**Mean nearest-neighbour distance and surface energy for films with (110) faces**

Here is what I got for 14 films with (110) faces. The table lists their mean nearest-neighbour distance and surface energy, all calculated with SevenNet-l3i5 in SevenNet 0.13.0.

| crystal | crystal structure | film | mean nearest-neighbour distance (Å) | surface energy (J/m²) |
|---|---|---|---|---|
| BaSe(110) | rock salt | 14.1 Å | 3.21 | 0.54 |
| SrSe(110) | rock salt | 11.0 Å | 3.06 | 0.71 |
| MgSc2Al(110) | Heusler | 9.7 Å | 2.95 | 0.89 |
| HfRu(110) | CsCl type | 9.1 Å | 2.76 | 1.68 |
| Nb(110) | bcc | 9.2 Å | 2.75 | 1.89 |
| W(110) | bcc | 4.5 Å | 2.69 | 3.37 |
| AlSb(110) | zinc blende | 13.2 Å | 2.67 | 0.47 |
| NiMo(110) | P4/mmm | 11.1 Å | 2.58 | 2.16 |
| MnNiSb(110) | half-Heusler | 8.2 Å | 2.55 | 1.21 |
| BeTe(110) | zinc blende | 7.9 Å | 2.39 | 0.36 |
| AlP(110) | zinc blende | 7.8 Å | 2.35 | 0.89 |
| ZnO(110) | rock salt | 9.2 Å | 2.06 | 1.33 |
| ZnHgO2(110) | Cmmm | 18.3 Å | 2.04 | 0.21 |
| SiO2(110) | rutile | 8.9 Å | 1.75 | 1.27 |

The surface energy tells you little about the mean nearest-neighbour distance in this table. I don't see a consistent pattern. Of all the entries, BaSe(110) comes out with the largest mean nearest-neighbour distance (3.21 Å), while the smallest mean nearest-neighbour distance belongs to SiO2(110) (1.75 Å).